**Calculated density of states near the Fermi level and net spin moment per atom of crystals that contain aluminium**

The following table holds calculated values. It gives the density of states near the Fermi level and net spin moment per atom for 9 crystals that contain aluminium. The calculations used PBE in CP2K. The crystal structures had been relaxed beforehand with a different method, PBEsol. Mean atomic mass comes directly from the formula. The calculations do not produce it.

| crystal | structure | mean atomic mass (u) | DOS within 0.2 eV of the Fermi level (states/eV per atom) | net moment per atom (μB) |
|---|---|---|---|---|
| AlCoRu | Cmcm | 62 | 0.8 | 0.68 |
| AlFe | P2_13 | 41 | 0.8 | 0.91 |
| Mn2AlAu | Pmmm | 83 | 0.7 | 1.56 |
| Al3CoNiRh | P4mm | 50 | 0.4 | 0.09 |
| NbAlCo2 | P4/mmm | 59 | 0.5 | 0.48 |
| AlCoPt | I4mm | 94 | 1.1 | 0.31 |
| La2AlRuO6 | I4/m | 50 | 0.4 | 0.10 |
| MnAl2Ni | P4/mmm | 42 | 0.6 | 0.28 |
| CeAlSn | I4_1md | 95 | 1.8 | 0.00 |

Among these crystals, the net spin moment per atom is largest for Mn2AlAu (1.56 μB). It is smallest for CeAlSn (0.00 μB). The density of states near the Fermi level does not follow the net spin moment per atom in any clear way here.